### Films with (100) faces and their surface energy and minimum direct gap

In this section I turn to 17 films with (100) faces. Their surface energy and minimum direct gap, as listed below, come from calculations with PBEsol that I carried out in GPAW 26.7.0.

```
crystal          crystal structure    film  surface energy (J/m²)  minimum direct gap (eV)
YSc2InN4(100)               I4/mmm   9.3 Å                    1.0                      0.9
CaTiO3(100)                   Pnma   5.4 Å                    1.0                      3.2
Sr2TiSnO6(100)                I4/m   5.6 Å                    1.0                      3.2
Ga4InAs5(100)                  I-4   9.1 Å                    0.9                      0.9
TiSiO4(100)                   Cmmm  15.6 Å                    0.9                      1.0
HfTiO4(100)                   Pmma   7.8 Å                    0.8                      2.8
YScO3(100)                    C2/m   5.8 Å                    0.8                      3.8
AlIn2P3(100)                  Imm2   8.1 Å                    0.8                      1.5
Al2GaAs3(100)                 Imm2   8.0 Å                    0.8                      1.3
KLaTiO4(100)                P4/nmm   3.8 Å                    0.7                      3.7
ZrTiO4(100)                 Pmn2_1   5.8 Å                    0.4                      4.1
Bi2Se2O(100)                P4/nmm   8.1 Å                    0.4                      0.9
Cd5TeSe2S2(100)               Imm2   6.4 Å                    0.4                      1.6
BaSrBi(100)                   Imm2   5.1 Å                    0.3                      0.3
HgSO4(100)                  Pmn2_1   9.8 Å                    0.3                      2.0
K3Na2Cl5(100)                 Immm   8.3 Å                    0.3                      4.3
ZnHgSe2(100)                Pna2_1  10.7 Å                    0.3                      0.9
```

No crystal in the table exceeds K3Na2Cl5(100) in minimum direct gap (4.3 eV), and none falls below BaSrBi(100) (0.3 eV). I can see no clear relation between minimum direct gap and surface energy in this table. The mean minimum direct gap is 3.0 eV for the 6 crystals that contain titanium and 1.7 eV for all the others.